Crystals of space group I4/mmm: computed elastic constant C11, elastic constant C44 and density

Below are the elastic constant C11, elastic constant C44 and density of 9 crystals of space group I4/mmm. These were computed, not measured. We used LDA as run in the unnamed plane-wave code. We did not calculate the mean atomic mass. We read it off the chemical formula.

```
crystal,C11 (GPa),mean atomic mass (u),C44 (GPa),density (g/cm³)
Hf4CN2,457.8,107.71,134.1,13.8
WSi2,457.0,80.00,215.4,10.1
AlFe7,409.8,52.24,164.9,8.2
WGe2,357.3,109.70,158.2,12.5
Mg8SiGe2Sn,109.1,40.54,44.2,3.1
Hg3TeS2,107.4,132.25,20.1,9.9
Zn8SiGe2Sn,96.0,67.92,33.5,6.5
KNaGa3,90.8,54.25,6.5,3.8
Mg,32.7,24.30,32.3,1.9
```

- Of all the crystals, WSi2 reached the highest elastic constant C44: 215.4 GPa. KNaGa3 had the lowest elastic constant C44: 6.5 GPa.
- We saw a tendency in the table. Where the elastic constant C11 was higher, the elastic constant C44 was mostly higher too.
- The tendency failed for Hf4CN2 and AlFe7. Hf4CN2 had a higher elastic constant C11 (457.8 GPa against 409.8 GPa). But its elastic constant C44 of 134.1 GPa was lower than the 164.9 GPa of AlFe7.

Measured volumes are usually slightly larger than those from LDA. Densities from LDA are accordingly slightly high.